## Calculated longitudinal speed of sound, Poisson's ratio and volume per atom for crystals of space group P3m1

Below are longitudinal speed of sound, Poisson's ratio and volume per atom of 10 crystals of space group P3m1. All values were calculated in UPET 0.3.1 with PET-OMat-S.

| crystal | longitudinal speed of sound (km/s) | Poisson's ratio | volume per atom (Å³) |
|---|---|---|---|
| ZnCd3Te4 | 3.17 | 0.32 | 34.636 |
| Ga2CS | 5.55 | 0.23 | 16.504 |
| Al5GaAs3N3 | 6.18 | 0.29 | 16.311 |
| Co2IN | 3.74 | 0.33 | 15.232 |
| Ga2Cu3Ag | 3.88 | 0.40 | 14.491 |
| NaLiTaO2 | 4.44 | 0.32 | 12.767 |
| MnFeNi9Pt | 5.54 | 0.30 | 11.509 |
| ZrTiNbN3 | 7.87 | 0.30 | 10.911 |
| TiTaCrN3 | 6.64 | 0.31 | 9.705 |
| Al3GaB2N6 | 9.61 | 0.30 | 9.300 |

A higher Poisson's ratio tends to go with a lower longitudinal speed of sound, with some exceptions. ZrTiNbN3 is an exception: its Poisson's ratio is higher than that of Ga2CS (0.30 against 0.23), yet its longitudinal speed of sound is higher (7.87 km/s against 5.55 km/s). Ga2Cu3Ag has the highest Poisson's ratio (0.40), Ga2CS the lowest Poisson's ratio (0.23).